The change in volume per atom, distance to the site's neighbours and density of states near the Fermi level of point defects in crystals that contain selenium

This table gives the change in volume per atom, distance to the site's neighbours and density of states near the Fermi level for 8 point defects in crystals that contain selenium. The values come from calculations with PBE+D3(BJ), done in VASP.

| crystal | crystal structure | defect | change in volume (%) | mean distance to neighbours (Å) | DOS within 0.4 eV of the Fermi level (states/eV per atom) |
|---|---|---|---|---|---|
| ReSnSeS3 | P3m1 | Al-doped, cell of 24 atoms | −2.118 | 2.51 | 0.411 |
| TaMoSe4 | P-3m1 | P-doped, cell of 36 atoms | −0.462 | 2.44 | 0.366 |
| ZrHfTe3Se | P3m1 | Sb-doped, cell of 36 atoms | −0.573 | 2.87 | 0.330 |
| Mo4Te3SeS4 | P3m1 | 25% Cl | 0.973 | 2.56 | 0.297 |
| TaWMo2Se8 | P-6m2 | 25% Sb | 2.920 | 2.77 | 0.264 |
| PtSnSe4 | P-3m1 | 6.25% P | −2.163 | 2.40 | 0.254 |
| TaW3Se8 | Pmm2 | 12.5% Bi | 3.999 | 3.00 | 0.252 |
| TaMoSe3S | P3m1 | 16.7% Cl, +1% biaxial strain in the (0001) plane | 0.077 | 2.55 | 0.190 |

As a tendency, the change in volume per atom is larger in crystals whose distance to the site's neighbours is larger. This does not hold for every pair. Compare Sb-doped ZrHfTe3Se with Mo4Te3SeS4 with 25% Cl. The distance to the site's neighbours is larger for Sb-doped ZrHfTe3Se (2.87 Å) than for Mo4Te3SeS4 with 25% Cl (2.56 Å). Still, the change in volume per atom of Sb-doped ZrHfTe3Se is smaller, at −0.573 % against 0.973 %. The 4 crystals that contain tantalum have a mean change in volume per atom of 1.633 %. For the others, the mean is −0.970 %. At the top of the range in change in volume per atom stands TaW3Se8 with 12.5% Bi, with 3.999 %. At the bottom stands PtSnSe4 with 6.25% P, with −2.163 %.